The density and volume per atom of crystals of space group P3_221

Using PBE in VASP, we calculated the density and volume per atom of 13 crystals of space group P3_221, and the results are collected in the table below. The figure for mean atomic mass is no product of the calculations: the formula fixes it. Volumes calculated with PBE tend to be a little larger than measured values, which makes the densities a little too low.

\begin{tabular}{lrrr}
\hline
crystal & density (g/cm³) & mean atomic mass (u) & volume per atom (Å³) \\
\hline
Hg & 11.5 & 200.6 & 28.9 \\
BaW & 9.7 & 160.6 & 27.6 \\
Sb & 6.7 & 121.8 & 30.1 \\
In & 6.7 & 114.8 & 28.5 \\
CoO & 6.6 & 37.5 & 9.5 \\
V & 6.1 & 50.9 & 13.8 \\
Te & 6.0 & 127.6 & 35.0 \\
SrMo & 5.9 & 91.8 & 25.8 \\
Ge & 5.2 & 72.6 & 23.4 \\
ZnS & 4.1 & 48.7 & 19.8 \\
RbBr & 3.2 & 82.7 & 43.2 \\
Al & 2.7 & 27.0 & 16.4 \\
SiO2 & 2.5 & 20.0 & 13.4 \\
\hline
\end{tabular}

RbBr has the largest volume per atom in the table, 43.2 Å³, and CoO the smallest volume per atom, 9.5 Å³. On the whole, crystals with a higher mean atomic mass also have a larger volume per atom, though the rule is not strict. The trend is not without exceptions. The mean atomic mass of BaW is higher than that of RbBr, 160.6 u compared with 82.7 u, but the volume per atom of BaW is smaller: 27.6 Å³ against 43.2 Å³.